Calculated values of outward shift of the neighbours and maximum gap near the Fermi level are given below for 12 point defects in crystals that contain germanium. All calculations were performed with r2SCAN in VASP.

\begin{tabular}{lrrrr}
\hline
crystal & crystal structure & defect & mean outward shift of neighbours (Å) & max. gap near the Fermi level (eV) \\
\hline
Si6GeC5 & P31m & Si-on-C antisite (site 2 of 2), cell of 36 atoms & 0.26 & 1.57 \\
Si5GeN8 & Cc & Si vacancy (site 4 of 5), cell of 27 atoms & 0.13 & 2.74 \\
GeO2 & P4\_2/mnm & Ge vacancy, cell of 23 atoms & 0.08 & 1.87 \\
Ge3N4 & P31c & Ge vacancy (site 2 of 2), cell of 27 atoms & 0.06 & 0.86 \\
Si5Ge & Cm & Ge-on-Si antisite (site 5 of 10), cell of 36 atoms & 0.03 & 0.61 \\
HfGeO4 & I4\_1/a & Ge-on-Hf antisite, cell of 24 atoms & -0.04 & 2.57 \\
Al4GeO8 & C2/m & O vacancy (next to 2 Al and 1 Ge), cell of 25 atoms & -0.04 & 3.05 \\
Si3Ge3N8 & R3 & Si-on-Ge antisite, cell of 28 atoms & -0.09 & 3.62 \\
GeSnO4 & Pnc2 & Ge-on-Sn antisite, cell of 24 atoms & -0.11 & 1.78 \\
HfSi3Ge2N8 & C2 & Ge vacancy, cell of 27 atoms & -0.29 & 1.23 \\
TiHg4GeSe8 & C2 & Hg vacancy (site 2 of 3), cell of 27 atoms & -0.30 & 0.92 \\
GeC & – & C-on-Ge antisite, sheet, cell of 32 atoms & -0.36 & 1.88 \\
\hline
\end{tabular}

In these data, the outward shift of the neighbours gives no clear indication of the maximum gap near the Fermi level. Of the listed crystals, the Si-on-Ge antisite in Si3Ge3N8 has the largest maximum gap near the Fermi level, at 3.62 eV, and the Ge-on-Si antisite in Si5Ge the smallest, at 0.61 eV.